Calculated values of the maximum zone-centre phonon frequency without LO shift and lattice parameter a are reported here for 6 crystals of the Cu3Au type. All calculations used rev-vdW-DF2 as implemented in VASP 6.6.1.

```
crystal  max. phonon at Γ, no LO shift (cm⁻¹)  a (Å)
NiPd3                                     234  3.825
Pd3Sn                                     199  4.007
LiAl3                                     362  4.022
LaPd3                                     157  4.195
LaZn3                                     148  4.443
LaIn3                                     140  4.761
```

In terms of lattice parameter a, LaIn3 (4.761 Å) and NiPd3 (3.825 Å) mark the two ends of the range. In general, the lattice parameter a is smaller where the maximum zone-centre phonon frequency without LO shift is higher, although the trend is not strict.

LiAl3 and NiPd3 run against this tendency. The maximum zone-centre phonon frequency without LO shift of LiAl3 is higher (362 cm⁻¹ against 234 cm⁻¹), yet its lattice parameter a is larger (4.022 Å against 3.825 Å). For the 3 crystals that contain lanthanum, the lattice parameter a averages 4.466 Å. The remaining crystals average 3.951 Å.